### Table of density of states near the Fermi level and formation energy for crystals that contain silver

We computed the density of states near the Fermi level and formation energy of 9 crystals that contain silver with PBEsol in VASP 6.6.1. The values are listed below.

```
crystal             DOS within 0.2 eV of the Fermi level (states/eV per atom)  formation energy (eV/atom)
BaAg2GeSe3S (Cm)                                                        0.010                      -0.717
Sr2CrAgO4 (P4/mmm)                                                      0.258                      -1.855
InAg7AuSb (Pm)                                                          0.296                       0.031
LiCdAg2 (P4/mmm)                                                        0.306                      -0.143
In3Ag2 (C2/m)                                                           0.347                       0.010
Al6Ag (R-3)                                                             0.360                      -0.008
NiAgAu2Sn4 (P2/m)                                                       0.366                      -0.182
In3Ag (P-3m1)                                                           0.443                       0.037
AgW (Cmme)                                                              0.488                       0.319
```

Looking down the table, one sees that the formation energy mostly follows the density of states near the Fermi level: crystals with a higher density of states near the Fermi level usually have a higher formation energy. NiAgAu2Sn4 is an exception to this trend: its density of states near the Fermi level is higher than that of InAg7AuSb (0.366 states/eV per atom against 0.296 states/eV per atom), yet its formation energy is lower (-0.182 eV/atom against 0.031 eV/atom).